### Table of Young's modulus, minimum direct gap and longitudinal speed of sound: crystals that contain carbon

For this sheet I ran r2SCAN calculations in the unnamed plane-wave code on 6 crystals that contain carbon. The table gives the resulting Young's modulus, minimum direct gap and longitudinal speed of sound.

```
crystal  structure  Young's modulus (GPa)  minimum direct gap (eV)  longitudinal speed of sound (km/s)
SiC          P-6m2                 402.85                     3.19                               11.94
Ge3C5        P-43m                 450.13                     1.92                                9.21
MnCO3         R-3c                 124.87                     3.49                                6.85
Ge2CO6          C2                 112.91                     4.66                                5.78
ThIn4C4       I4/m                 133.94                     0.85                                4.82
RbCOF3      P2_1/c                  16.61                     7.18                                2.97
```

The Young's modulus ranges from 16.61 GPa for RbCOF3 up to 450.13 GPa for Ge3C5. In most cases, the crystal with the larger minimum direct gap has the lower Young's modulus. One counterexample is SiC compared with ThIn4C4. Its minimum direct gap is larger (3.19 eV versus 0.85 eV), while its Young's modulus is higher (402.85 GPa versus 133.94 GPa).